**Calculated change in volume per atom and distance to the site's neighbours of point defects in crystals that contain selenium**

Calculated change in volume per atom and distance to the site's neighbours for 12 point defects in crystals that contain selenium are given in the table. The calculations used LDA as implemented in GPAW 26.7.0.

```
crystal,crystal structure,defect,change in volume (%),mean distance to neighbours (Å)
Cu2TeSe,P3m1,16.7% Cl,1.9,2.5886
Nb2TeSe3,P3m1,"16.7% Sb, +1% biaxial strain in the (0001) plane",0.3,2.8436
Zn8SeS7,P3m1,"P-doped, cell of 48 atoms",0.0,2.2622
Sn2Se3S,P3m1,25% Bi,-0.2,2.8283
Pb4Te2SeS,R3m,"As-doped, cell of 32 atoms",-0.3,2.9385
Cd2TeSe,P3m1,"Sb-doped, cell of 36 atoms",-0.3,2.6875
ZrSnSe4,P-3m1,25% In,-0.5,2.7327
W2Te2SeS,P3m1,12.5% Sb,-0.7,2.7488
Sb2TeSe2,R-3m,12.5% Mg,-2.3,2.8568
PtSeS,P2_1/m,25% P,-3.2,2.3840
Pb3TeSeS,P3m1,"Ag-doped, cell of 24 atoms",-3.3,2.8312
VTl3Se4,I-43m,25% As,-6.3,2.4116
```

The distance to the site's neighbours does not follow the change in volume per atom in any recognisable pattern here. The distance to the site's neighbours ranges from 2.2622 Å for P-doped Zn8SeS7 to 2.9385 Å for As-doped Pb4Te2SeS. Averaged over the 7 crystals that contain tellurium, the distance to the site's neighbours is 2.7850 Å. For the rest of the table the mean is 2.5238 Å.